Calculated transverse speed of sound, bulk modulus, lattice parameter c and density for crystals with the hcp structure

The table below lists the transverse speed of sound, bulk modulus, lattice parameter c and density of 6 crystals with the hcp structure, calculated with CHGNet 0.3.0 in the chgnet package.

| crystal | transverse speed of sound (km/s) | bulk modulus (GPa) | c (Å) | density (g/cm³) |
|---|---|---|---|---|
| Ni | 3.0 | 224 | 4.05 | 9.08 |
| Al | 2.1 | 56 | 4.80 | 2.70 |
| Ru | 1.9 | 297 | 4.30 | 12.02 |
| Co | 1.9 | 101 | 4.04 | 8.98 |
| Ti | 1.4 | 82 | 4.69 | 4.56 |
| Zr | 1.2 | 94 | 5.25 | 6.46 |

The highest bulk modulus in the table is found for Ru (297 GPa), and the lowest bulk modulus for Al (56 GPa). When the crystals are sorted by bulk modulus, they appear in exactly the same order as when sorted by density, without exception.